### Calculated maximum atomic spin moment, gap between filled and empty levels and distance to the site's neighbours of selenium-doped crystals that contain chlorine

For 6 selenium-doped crystals that contain chlorine, I computed the maximum atomic spin moment, gap between filled and empty levels and distance to the site's neighbours with the unnamed plane-wave code at the PBE+D3(BJ) level, and the results are collected in the following table.

```
crystal    crystal structure                                                                defect  max. spin moment of an atom (μB)  gap between filled and empty levels (eV)  mean distance to neighbours (Å)
VBrCl                     Cm                                            Se-doped, cell of 36 atoms                              2.34                                      0.05                             2.47
ScCl3                    R-3  Se-doped, +1.5% biaxial strain in the (0001) plane, cell of 32 atoms                              0.54                                      0.81                             2.68
CaMgCl4                 C2/m                                            Se-doped, cell of 36 atoms                              0.50                                      0.58                             2.75
HfTiCl8                   P2                                            Se-doped, cell of 30 atoms                              0.47                                      0.75                             2.66
SbI3Cl8                  P-1                                            Se-doped, cell of 36 atoms                              0.37                                      0.39                             2.48
Ir2Br3Cl3                 Pm                                            Se-doped, cell of 32 atoms                              0.29                                      0.47                             2.38
```

Of the crystals in the table, Se-doped CaMgCl4 has the largest distance to the site's neighbours (2.75 Å) and Se-doped Ir2Br3Cl3 the smallest (2.38 Å). A larger gap between filled and empty levels usually goes together with a larger distance to the site's neighbours in this table. The tendency does not hold for Se-doped ScCl3 and Se-doped CaMgCl4. The gap between filled and empty levels is 0.81 eV for Se-doped ScCl3 and 0.58 eV for Se-doped CaMgCl4, so it is larger for Se-doped ScCl3, whereas the distance to the site's neighbours of Se-doped ScCl3 (2.68 Å) is smaller than that of Se-doped CaMgCl4 (2.75 Å).